# Volume per atom and density for a set of crystals that contain arsenic

Below are the calculated volume per atom and density of 8 crystals that contain arsenic. All values were obtained with PET-OMat-S in UPET.

```
crystal     structure  volume per atom (Å³)  density (g/cm³)
GaInAs2            Cm                26.622             5.21
Ga3InSb3As       P3m1                30.113             5.27
In4SbAs3         P3m1                31.394             5.33
Ga4As3N         I-42m                20.033             5.36
SrPdAs       P6_3/mmc                24.301             6.13
Mn2AlAs          P2_1                13.432             6.55
Li4GaAu2As        R3m                15.406             7.63
HfNbAs4            Cm                19.354             8.17
```

Where the volume per atom is larger, the density is usually lower. The tendency does not hold for In4SbAs3 and GaInAs2. Although In4SbAs3 has the larger volume per atom, 31.394 Å³ compared with 26.622 Å³, its density of 5.33 g/cm³ is higher than the 5.21 g/cm³ of GaInAs2. The density follows from the mean atomic mass and the volume per atom: mass in u divided by volume in Å³, times 1.6605, gives g/cm³. The 3 crystals that contain indium have a mean density of 5.27 g/cm³, the others one of 6.77 g/cm³. The highest density in the table belongs to HfNbAs4, at 8.17 g/cm³. The lowest density belongs to GaInAs2, at 5.21 g/cm³.